Calculation of elastic constant C44, formation energy, maximum zone-centre phonon frequency without LO shift and Young's modulus for crystals of three elements

This table contains 14 crystals of three elements. Their elastic constant C44, formation energy, maximum zone-centre phonon frequency without LO shift and Young's modulus were computed in the unnamed code with PBE.

| crystal | C44 (GPa) | formation energy (eV/atom) | max. phonon at Γ, no LO shift (cm⁻¹) | Young's modulus (GPa) |
|---|---|---|---|---|
| AuPS4 (I-4) | 17.68 | −0.0300 | 505.7 | 30.72 |
| LiY6Sc (P-6m2) | 11.15 | 0.0956 | 264.9 | 41.65 |
| LiY6In (P-6m2) | 21.40 | −0.0445 | 293.4 | 51.52 |
| ZrSn3S8 (R-3m) | 19.88 | −0.6209 | 316.4 | 56.10 |
| MgHgS2 (P4/mmm) | 30.45 | −0.6589 | 253.2 | 72.81 |
| Li2SnF6 (P-31m) | 37.75 | −2.7321 | 530.8 | 82.36 |
| AuRhSn2 (P-3m1) | 42.91 | −0.3314 | 194.2 | 89.74 |
| Si3SnC2 (P3m1) | 45.00 | 0.5329 | 838.6 | 157.09 |
| Sc4Ti3O12 (R-3) | 115.91 | −3.2345 | 736.6 | 249.55 |
| Si3Ge3N8 (P-6) | 81.38 | −0.5197 | 958.4 | 251.57 |
| Ti2MnIr (P4/mmm) | 79.49 | −0.6907 | 380.2 | 260.18 |
| Al3GaO6 (R3) | 110.38 | −2.6792 | 701.0 | 320.38 |
| Si4SnC5 (I-4m2) | 188.55 | 0.0108 | 862.4 | 363.10 |
| ZrHf5N6 (P-62m) | 119.09 | −1.6438 | 631.4 | 393.57 |

The Young's modulus ranges from 30.72 GPa for AuPS4 to 393.57 GPa for ZrHf5N6. Where the elastic constant C44 is higher, the Young's modulus is mostly higher too. Against the trend, a higher elastic constant C44 is found for Sc4Ti3O12 than for Ti2MnIr (115.91 GPa and 79.49 GPa), whereas the Young's modulus of Sc4Ti3O12 is lower: 249.55 GPa, compared with 260.18 GPa.